**Crystals of space group I4/mmm, calculated effective electron mass, minimum direct gap and effective hole mass**

The table holds effective electron mass, minimum direct gap and effective hole mass for 6 crystals of space group I4/mmm. The values come from PBE+D3(BJ) calculations run in VASP.

| crystal | electron mass (mₑ) | minimum direct gap (eV) | hole mass (mₑ) |
|---|---|---|---|
| Mg2ZnO3 | 0.293 | 3.3 | 0.848 |
| Mg4AsI5 | 0.344 | 1.3 | 0.583 |
| Ca3Ga2Cl2O5 | 0.388 | 3.4 | 1.431 |
| Nb2PbBi2O9 | 0.443 | 2.2 | 0.851 |
| Nb2PbSb2O9 | 0.473 | 2.2 | 0.770 |
| Na2Tl2Br2O | 0.609 | 0.7 | 0.551 |

Effective hole mass ranges from 0.551 mₑ for Na2Tl2Br2O to 1.431 mₑ for Ca3Ga2Cl2O5. The tendency is clear but not strict: a larger effective hole mass usually means a larger minimum direct gap. Nb2PbBi2O9 goes against this: its effective hole mass is larger than that of Mg2ZnO3 (0.851 mₑ against 0.848 mₑ), yet its minimum direct gap is smaller (2.2 eV against 3.3 eV). Nearly equal effective hole mass does not mean nearly equal minimum direct gap. For Mg2ZnO3 and Nb2PbBi2O9 the effective hole mass is 0.848 mₑ and 0.851 mₑ, the minimum direct gap 3.3 eV and 2.2 eV.